The table lists the Poisson's ratio, Fermi velocity, longitudinal speed of sound and elastic constant C11 of 8 crystals with the fcc structure. All values were calculated with PBEsol in GPAW 26.7.0.

| crystal | Poisson's ratio | mean Fermi velocity (×10⁵ m/s) | longitudinal speed of sound (km/s) | C11 (GPa) |
|---|---|---|---|---|
| Mn | 0.292 | 4.17 | 7.660 | 437 |
| Ru | 0.248 | 6.93 | 6.981 | 520 |
| Mg | 0.316 | 11.37 | 5.672 | 47 |
| Re | 0.286 | 7.35 | 5.546 | 592 |
| Ag | 0.368 | 14.11 | 3.931 | 146 |
| Hf | 0.310 | 4.76 | 3.557 | 147 |
| Au | 0.430 | 13.40 | 3.318 | 192 |
| La | 0.255 | 4.66 | 2.720 | 43 |

The Fermi velocity ranges from 4.17 ×10⁵ m/s for Mn to 14.11 ×10⁵ m/s for Ag. Where the Fermi velocity is higher, the Poisson's ratio is mostly higher too. Ru and Mn go against this tendency. Ru has the higher Fermi velocity, 6.93 ×10⁵ m/s against 4.17 ×10⁵ m/s. Yet its Poisson's ratio is lower, 0.248 against 0.292.